# Calculated maximum atomic spin moment, degree of spin polarisation near the Fermi level, density of states near the Fermi level and density of crystals of two elements

This table gives the maximum atomic spin moment, degree of spin polarisation near the Fermi level, density of states near the Fermi level and density of 8 crystals of two elements as calculated with vdW-DF-C09 in SIESTA.

| crystal | structure | max. spin moment of an atom (μB) | degree of spin polarisation (%) | DOS within 0.2 eV of the Fermi level (states/eV per atom) | density (g/cm³) |
|---|---|---|---|---|---|
| Ni2Pt | Immm | 0.7 | 68 | 1.53 | 14.20 |
| CoMo3 | P4/mmm | 1.2 | 17 | 1.24 | 10.07 |
| CoPt | CsCl type | 1.9 | 81 | 1.77 | 15.91 |
| CrSb2 | Pnnm | 2.0 | 77 | 0.62 | 7.47 |
| Fe3Co | P4/mmm | 2.5 | 7 | 0.61 | 8.47 |
| VAu3 | Cu3Au type | 2.8 | 45 | 0.86 | 15.75 |
| FeNi3 | Cu3Au type | 2.9 | 58 | 0.74 | 9.04 |
| FePt | R-3m | 2.9 | 52 | 0.80 | 15.23 |

No crystal here exceeds CoPt in density of states near the Fermi level, which reaches 1.77 states/eV per atom, and none falls below Fe3Co, which comes to 0.61 states/eV per atom. As a rule, where the density of states near the Fermi level is higher, the density is higher too.

Ni2Pt and VAu3 go against this tendency: Ni2Pt has the higher density of states near the Fermi level (1.53 states/eV per atom against 0.86 states/eV per atom), yet its density is lower, 14.20 g/cm³ against 15.75 g/cm³. A further exception is CoMo3: its density of states near the Fermi level of 1.24 states/eV per atom is higher than that of FePt (0.80 states/eV per atom), yet its density of 10.07 g/cm³ is lower than that of FePt, which is 15.23 g/cm³. Averaged over the 3 crystals that contain platinum, the density of states near the Fermi level is 1.37 states/eV per atom, and over the remaining ones it is 0.81 states/eV per atom.